The following table gives calculated values for the density and volume per atom of 14 crystals of three elements. The calculations were carried out in UPET with PET-MAD-S 1.6. Unlike the other columns, the mean atomic mass does not come from the calculations but from the formula of each crystal.

```
crystal            mean atomic mass (u)  density (g/cm³)  volume per atom (Å³)
Al7GaP8 (R3m)                     31.65              2.6                 20.48
LiScS2 (R-3m)                     29.00              2.7                 17.92
AlHO2 (Pnma)                      15.00              3.4                  7.36
Mg2TiO4 (Imma)                    22.92              3.6                 10.72
Si3Ge4Sn (Cm)                     61.69              4.4                 23.11
LaScO3 (P6_3/mmc)                 46.37              5.1                 14.98
Ga3Sb2P (Imm2)                    80.61              5.2                 25.69
ScGaN2 (C2/m)                     35.67              5.7                 10.42
HfTi3Si4 (Pmn2_1)                 54.30              5.9                 15.36
Ag3Cl2F (I4/mmm)                  68.92              5.9                 19.39
GeSn4C (Cm)                       93.25              6.1                 25.57
Cd3HgTe4 (P-43m)                 131.03              6.2                 35.29
Pd2BrN (P4_2)                     76.69              6.3                 20.20
TiTaC2 (R3m)                      63.21              7.7                 13.57
```

The volume per atom ranges from 7.36 Å³ for AlHO2 to 35.29 Å³ for Cd3HgTe4. There is a general tendency for the volume per atom to be larger where the mean atomic mass is higher. The trend does not hold for TiTaC2 and Al7GaP8. Although the mean atomic mass of TiTaC2 is higher (63.21 u compared with 31.65 u), its volume per atom of 13.57 Å³ is smaller than the 20.48 Å³ of Al7GaP8. It is useful to divide the table into two groups. For the 3 crystals that contain oxygen, the mean volume per atom is 11.02 Å³. For the other crystals it is 20.64 Å³.